The values in the table below are the lattice parameter b and lattice parameter a of 7 crystals of space group Imma that contain copper, calculated with SevenNet-0 using SevenNet.

```
crystal	b (Å)	a (Å)
TiCrCuS4	7.14	6.9855
CoCu2S4	6.79	6.7305
InCuSnO4	6.46	6.1227
Li2NiCuO4	5.64	5.5962
NbCoCu	4.71	4.9266
LiCuAu	5.53	4.9178
LiCuAg	5.69	4.8995
```

- The lattice parameter a follows the lattice parameter b fairly well, in the sense that crystals whose lattice parameter b is larger mostly have a larger lattice parameter a too.
- Not every pair fits, though. LiCuAg has a lattice parameter b of 5.69 Å and NbCoCu one of 4.71 Å, so LiCuAg is the one with the larger lattice parameter b, and still its lattice parameter a of 4.8995 Å is smaller than the 4.9266 Å of NbCoCu.
- The lattice parameter a ranges from 4.8995 Å for LiCuAg up to 6.9855 Å for TiCrCuS4.
- The 3 crystals that contain lithium have a mean lattice parameter a of 5.1378 Å, while the others average 6.1913 Å.